The table below gives the transverse speed of sound, longitudinal speed of sound, maximum zone-centre phonon frequency without LO shift and mean nearest-neighbour distance of 10 crystals that contain oxygen, calculated with MACE-MPA-0 in MACE.

```
crystal    structure  transverse speed of sound (km/s)  longitudinal speed of sound (km/s)  max. phonon at Γ, no LO shift (cm⁻¹)  mean nearest-neighbour distance (Å)
Zn4CuO5          R3m                              2.46                                5.58                                 512.5                                1.994
KSrNb2O6      P4/mmm                              4.10                                7.39                                 624.6                                2.199
Ba3HfSnO7       I4mm                              3.01                                5.36                                 624.9                                2.263
NaSbO2          C2/c                              2.04                                3.69                                 560.9                                2.081
MgZr4O8         R-3m                              3.00                                5.85                                 522.9                                2.157
Ca2GeO4         Pbam                              4.04                                7.16                                 615.9                                2.056
Mg2ZrSiO6         R3                              4.52                                7.78                                 683.8                                1.899
ZrTaPb2O6     P4/mmm                              2.50                                5.01                                 600.4                                2.224
Ir3SiO8         Immm                              2.64                                5.96                                 748.9                                1.884
Ba3ZnO         Pm-3m                              1.76                                3.08                                 125.6                                2.980
```

On the whole, the longitudinal speed of sound and the transverse speed of sound rise together: a higher longitudinal speed of sound mostly goes with a higher transverse speed of sound. The trend does not hold for Ir3SiO8 and Ba3HfSnO7. Although Ir3SiO8 has a higher longitudinal speed of sound (5.96 km/s versus 5.36 km/s), its transverse speed of sound is lower, at 2.64 km/s compared with 3.01 km/s. The longitudinal speed of sound is highest for Mg2ZrSiO6 and lowest for Ba3ZnO, with values of 7.78 km/s and 3.08 km/s.